The table below gives the band gaps of 14 crystals that contain tin, calculated with HSE06@PBE in GPAW 26.7.0. Structural relaxation was done beforehand, with r2SCAN. The mean atomic mass is not a result of the calculations. It follows directly from the formula.

| crystal | structure | mean atomic mass (u) | band gap (eV) |
|---|---|---|---|
| SiSn | I2_12_12_1 | 73.40 | 0.69 |
| Si5Sn | Imm2 | 43.19 | 0.87 |
| HfSn5N8 | I-4 | 63.15 | 1.42 |
| Ag2SnBr6 | Fm-3m | 90.43 | 1.78 |
| SnCO4 | P321 | 32.45 | 2.66 |
| Sn2OF5 | C2/m | 43.55 | 3.16 |
| SiSn3O8 | P2/m | 42.68 | 3.30 |
| SnO2 | I4_1/amd | 50.24 | 3.32 |
| Hf3SnO8 | Cmmm | 65.18 | 3.83 |
| HfSi2Ge4SnO16 | Cm | 37.49 | 4.03 |
| Hf2SiSnO8 | Imm2 | 52.65 | 4.41 |
| ZrHfSn2O8 | P2_1 | 52.93 | 4.42 |
| CsSnF3 | R3c | 61.72 | 4.69 |
| Sr2HfSnO6 | P4/mcc | 56.84 | 5.42 |

The band gap ranges from 0.69 eV for SiSn to 5.42 eV for Sr2HfSnO6. Knowing the mean atomic mass of a crystal here says little about its band gap.